The table lists 12 manganese vacancies. For each one it gives the maximum shift of a host atom and outward shift of the neighbours. All values were calculated with PBEsol in GPAW.

\begin{tabular}{lrrrr}
\hline
crystal & crystal structure & defect & max. shift of a host atom (Å) & mean outward shift of neighbours (Å) \\
\hline
MnAlGe & P4/nmm & Mn vacancy, cell of 23 atoms & 0.120 & -0.04 \\
MnZnTe2 & P-4m2 & Mn vacancy, cell of 31 atoms & 0.176 & -0.17 \\
MnSe & R-3m & Mn vacancy, cell of 27 atoms & 0.121 & 0.06 \\
Mn3Ga & I4/mmm & Mn vacancy (site 1 of 2), cell of 31 atoms & 0.099 & -0.02 \\
Mn3NiF8 & P2/m & Mn vacancy (site 2 of 2), cell of 23 atoms & 0.312 & 0.20 \\
MnGaCo2 & Heusler & Mn vacancy, cell of 31 atoms & 0.021 & 0.00 \\
CaMnCoP2 & I-4m2 & Mn vacancy, cell of 24 atoms & 0.099 & -0.07 \\
MnS & R-3m & Mn vacancy, cell of 27 atoms & 0.146 & 0.11 \\
MnB2 & P6/mmm & Mn vacancy, cell of 23 atoms & 0.046 & -0.04 \\
MnSe2 & Pa-3 & Mn vacancy, cell of 23 atoms & 0.065 & 0.06 \\
Cs2MnF6 & Fm-3m & Mn vacancy, cell of 35 atoms & 1.037 & -0.01 \\
MnBi2Te4 & – & Mn vacancy, sheet, cell of 27 atoms & 0.240 & 0.03 \\
\hline
\end{tabular}

The maximum shift of a host atom and the outward shift of the neighbours vary here without a clear connection. The maximum shift of a host atom ranges from 0.021 Å for the Mn vacancy in MnGaCo2 up to 1.037 Å for the Mn vacancy in Cs2MnF6.